## Electron affinity, minimum direct gap and ionisation energy of films with (001) faces that contain oxygen

We look at 9 films with (001) faces that contain oxygen. The table gives their electron affinity, minimum direct gap and ionisation energy. The values were calculated in GPAW with HSE06@PBE. Structure relaxation was done earlier, with PBE.

| crystal | crystal structure | film | electron affinity (eV) | minimum direct gap (eV) | ionisation energy (eV) |
|---|---|---|---|---|---|
| GeO2(001) | P4_12_12 | 11.0 Å | 5.8 | 3.7 | 9.50 |
| ZrGeSO3(001) | – | 11 Å, S at the surface | 4.4 | 2.8 | 6.72 |
| Si2SO3(001) | – | 7 Å, S at the surface | 3.8 | 4.2 | 7.90 |
| HfSnO4(001) | P2/c | 10.6 Å | 3.4 | 3.9 | 7.27 |
| GaBiO3(001) | C2/m | 20.7 Å | 3.0 | 3.0 | 5.95 |
| Mg2ZnSnO4(001) | – | 9 Å, Sn at the surface | 2.5 | 3.7 | 5.77 |
| PbSeO3(001) | P2_1/m | 19.2 Å | 2.4 | 4.2 | 6.60 |
| MgO(001) | rock salt | 4.3 Å | 1.7 | 4.8 | 6.56 |
| CsClO4(001) | F-43m | 16.2 Å | 1.3 | 7.1 | 8.37 |

There is a trend. A larger electron affinity tends to go with a smaller minimum direct gap. Si2SO3(001) has a larger electron affinity than Mg2ZnSnO4(001) (3.8 eV against 2.5 eV). Yet its minimum direct gap is larger: 4.2 eV against 3.7 eV. The minimum direct gap ranges from 2.8 eV for ZrGeSO3(001) to 7.1 eV for CsClO4(001).